Crystals of space group Cmmm that contain vanadium: Fermi velocity, volume per atom and density of states near the Fermi level

Quantum ESPRESSO 7.5 was used to calculate the Fermi velocity, volume per atom and density of states near the Fermi level of 7 crystals of space group Cmmm that contain vanadium with PBE, and the results were entered in the table.

```
crystal  mean Fermi velocity (×10⁵ m/s)  volume per atom (Å³)  DOS within 0.2 eV of the Fermi level (states/eV per atom)
TaV                               3.910                16.040                                                       1.72
NbV                               3.997                15.890                                                       1.60
V3Ga                              2.830                13.828                                                       1.13
V3Mn                              3.697                12.632                                                       0.97
VW                                4.882                14.795                                                       0.91
VSi                               4.489                13.000                                                       0.71
TiVSi2                            3.342                13.803                                                       0.65
```

The volume per atom ranged from 12.632 Å³ for V3Mn to 16.040 Å³ for TaV. The table showed a tendency for crystals of higher density of states near the Fermi level to have a larger volume per atom. An exception was V3Mn: its density of states near the Fermi level of 0.97 states/eV per atom was higher than the 0.65 states/eV per atom of TiVSi2, yet its volume per atom, 12.632 Å³, was smaller than that of TiVSi2, 13.803 Å³.